Calculated minimum direct gaps of crystals that contain lead

Here we look at 7 crystals that contain lead. Their minimum direct gaps were calculated with LDA, using CP2K, and are collected in the table. A relaxation with PBE preceded these calculations and provided the crystal structures. No calculation is needed for the mean atomic mass, which is determined by the formula alone.

```
crystal	structure	mean atomic mass (u)	minimum direct gap (eV)
MgPbSeS	R3m	86	0.92
PbZrO3	Amm2	69	2.71
Si3PbC4	P3m1	42	1.51
Pb4TeSe2S	R3m	143	0.43
Tl2SnPbICl5	Pmmm	104	0.90
ZrTi2Pb3O9	P4mm	64	2.73
Cd3PbTe2Se2	Pm	120	0.86
```

Crystals with a larger minimum direct gap mostly have a lower mean atomic mass. A case that runs against it is PbZrO3, whose minimum direct gap of 2.71 eV exceeds the 1.51 eV of Si3PbC4, while its mean atomic mass of 69 u is higher than the value for Si3PbC4, 42 u. Of the crystals in the table, 3 contain selenium. Their mean minimum direct gap is 0.74 eV, compared with 1.96 eV for all the others.